### Point defects in crystals that contain oxygen: calculated gap between filled and empty levels and distance to the site's neighbours

Calculated values of the gap between filled and empty levels and distance to the site's neighbours are reported here for 6 point defects in crystals that contain oxygen. All calculations were carried out in VASP 6.6.1 at the TM level.

| crystal | crystal structure | defect | gap between filled and empty levels (eV) | mean distance to neighbours (Å) |
|---|---|---|---|---|
| SrBi2O6 | P-31m | Ge-doped, cell of 27 atoms | 0.0 | 1.9165 |
| WO3 | P6/mmm | 11.1% Si | 0.0 | 1.7761 |
| Ta2O5 | Cmmm | Au-doped, cell of 28 atoms | 0.7 | 1.9886 |
| Bi2SeO2 | I4/mmm | 25% In | 1.0 | 2.2392 |
| LiNbO2 | P6_3/mmc | 12.5% Na | 1.7 | 2.1980 |
| HfSiO4 | I4_1/amd | Sn-doped, cell of 36 atoms | 3.6 | 2.1980 |

Crystals with a larger distance to the site's neighbours tend to have a larger gap between filled and empty levels as well. Against the trend, a larger distance to the site's neighbours is found for Bi2SeO2 with 25% In than for Sn-doped HfSiO4 (2.2392 Å and 2.1980 Å), whereas the gap between filled and empty levels of Bi2SeO2 with 25% In is smaller: 1.0 eV, compared with 3.6 eV.